### Band gap and ionisation energy across films that contain antimony

This data set contains 7 films that contain antimony. For each, Quantum ESPRESSO 7.5 with PBE+D3(BJ) provides the calculated band gap and ionisation energy. The crystal structures come from an earlier relaxation with PBEsol.

\begin{tabular}{lrrrr}
\hline
crystal & crystal structure & film & band gap (eV) & ionisation energy (eV) \\
\hline
SrCaSbI(110) & P4/mmm & 13.2 Å & 0.4 & 3.518 \\
CaMg2Sb2(0001) & P-3m1 & 7.5 Å & 1.5 & 3.979 \\
Ca2SbBr(11-20) & P-6m2 & 10.6 Å & 1.2 & 4.437 \\
InSb(110) & zinc blende & 13.9 Å & 0.6 & 4.476 \\
AlIn2Sb2As(11-20) & P3m1 & 11.1 Å & 0.7 & 4.751 \\
AlGaSbAs(11-20) & R3m & 8.3 Å & 0.8 & 4.876 \\
GaAlSb2(11-20) & P3m1 & 8.7 Å & 1.0 & 4.894 \\
\hline
\end{tabular}

CaMg2Sb2(0001) has the largest band gap in the table, at 1.5 eV, and SrCaSbI(110) has the smallest, at 0.4 eV. The band gap and the ionisation energy show no clear relation in this table.